### Net spin moments per atom for a set of crystals of space group I4/mmm

The entries in the table are the net spin moments per atom of 13 crystals of space group I4/mmm, computed with TPSS in VASP. The atomic positions and cell shapes had already been relaxed with PBEsol before the present calculations. No calculation enters the mean atomic mass. It follows from the formula of each crystal.

```
crystal  net moment per atom (μB)  mean atomic mass (u)
BaMnSbP                      0.00                  86.3
Fe3Pd2                       1.75                  76.1
FePb2N2                      0.64                  99.7
BaMnAsP                      0.00                  74.5
BaMnBiP                      0.00                 108.1
CoPb2N2                      0.48                 100.3
Co2NiCu                      0.97                  60.0
La2CoO4                      0.20                  57.2
Ni2Cu                        0.32                  60.3
VPd3                         0.00                  92.6
InCo2Ni                      0.79                  72.8
Fe3Pt2                       1.75                 111.5
Co2PtMo                      0.00                 102.2
```

The 3 crystals that contain iron have a mean net spin moment per atom of 1.38 μB, compared with 0.28 μB for the rest. For these crystals, the net spin moment per atom and the mean atomic mass appear to be unrelated.